Below are 8 crystals that contain indium with their refractive index at 589 nm, extinction coefficient at 589 nm and extinction coefficient at 193 nm. The values come from calculations with r2SCAN (shifted to the evGW0@r2SCAN gap), run in VASP.

```
crystal              refractive index at 589 nm  extinction coefficient at 589 nm  extinction coefficient at 193 nm
Mg4GaInAg2S8 (Amm2)                       2.196                             0.000                               0.9
AlGa4In3N8 (Pm)                           2.579                             0.140                               1.0
Mg2InAgS4 (I-42m)                         2.213                             0.000                               1.2
Sc2In2N3F3 (C2)                           2.253                             0.000                               1.4
Sc2In2As3F3 (C2)                          3.778                             0.711                               1.5
InAgSe2 (I-42d)                           2.937                             0.447                               1.6
Sc2In2P3F3 (C2)                           3.194                             0.210                               1.7
AlGa4In3As8 (Pm)                          3.554                             0.198                               2.9
```

AlGa4In3As8 has the highest extinction coefficient at 193 nm in the table, 2.9. Mg4GaInAg2S8 has the lowest extinction coefficient at 193 nm, 0.9. Crystals with a higher extinction coefficient at 193 nm mostly have a higher refractive index at 589 nm too. Compare Sc2In2P3F3 and Sc2In2As3F3. The extinction coefficient at 193 nm is higher for Sc2In2P3F3 (1.7) than for Sc2In2As3F3 (1.5). The refractive index at 589 nm is lower for Sc2In2P3F3 (3.194) than for Sc2In2As3F3 (3.778). Along Sc2In2N3F3 1.4, Sc2In2P3F3 1.7, Sc2In2As3F3 1.5, one element is replaced by the next one down its group. The extinction coefficient at 193 nm does not move the same way each time.